For 11 crystals that contain tantalum, the effective hole mass and effective electron mass were calculated with r2SCAN using VASP, and the results are collected in the following table. All structures had first been relaxed using PBEsol, and these calculations start from the relaxed geometries.

```
crystal             hole mass (mₑ)  electron mass (mₑ)
TaPb2SbO6 (Amm2)               0.5                0.63
Ba3Ta2PbO9 (P-3m1)             0.5                1.48
Ba2TaBiS6 (Fm-3m)              0.6                0.65
Mg4Ta2S9 (P-3c1)               0.6                0.55
Ta2PbO6 (P-31m)                0.6                0.97
TaPb2PO6 (Amm2)                0.8                0.48
Ta2Te2S9 (Fdd2)                1.1                1.28
TaNbO5 (Pmc2_1)                1.7                0.69
YTaO4 (P2_1)                   1.9                1.43
TaSbO5 (Pm)                    2.1                0.48
LaScTaNbO8 (Cm)                3.9                1.77
```

Sorting the crystals by effective electron mass reveals no consistent pattern in their effective hole mass.